r2SCAN calculations with VASP 6.6.1 were performed for 9 crystals that contain nickel, and the resulting Fermi velocity and density of states near the Fermi level are given in the table. The geometries used here were obtained from an earlier relaxation with PBEsol. The values of the mean atomic mass are derived from the composition alone and are not results of the calculations.

| crystal | mean Fermi velocity (×10⁵ m/s) | DOS within 0.2 eV of the Fermi level (states/eV per atom) | mean atomic mass (u) |
|---|---|---|---|
| MnFeNiPd (P3m1) | 2.74 | 1.24 | 69.0 |
| CoNiRu2 (P3m1) | 3.55 | 0.95 | 79.9 |
| FeNiSbI (P3m1) | 2.77 | 0.90 | 90.8 |
| Fe2NiPd (P3m1) | 3.36 | 0.84 | 69.2 |
| NiAs (zinc blende) | 7.02 | 0.75 | 66.8 |
| TiAlNiIr (P4mm) | 3.74 | 0.69 | 81.4 |
| HfGaNi2 (Heusler) | 3.75 | 0.66 | 91.4 |
| NiS (rock salt) | 7.40 | 0.59 | 45.4 |
| Mn2NiPt (Pmmm) | 7.31 | 0.28 | 90.9 |

A higher density of states near the Fermi level is generally accompanied by a lower Fermi velocity, although the trend is not strict. An exception is provided by CoNiRu2 and FeNiSbI: CoNiRu2 has the higher density of states near the Fermi level (0.95 states/eV per atom against 0.90 states/eV per atom), yet its Fermi velocity is higher (3.55 ×10⁵ m/s against 2.77 ×10⁵ m/s). For the 3 crystals that contain iron, the density of states near the Fermi level averages 0.99 states/eV per atom, against 0.65 states/eV per atom for all other entries.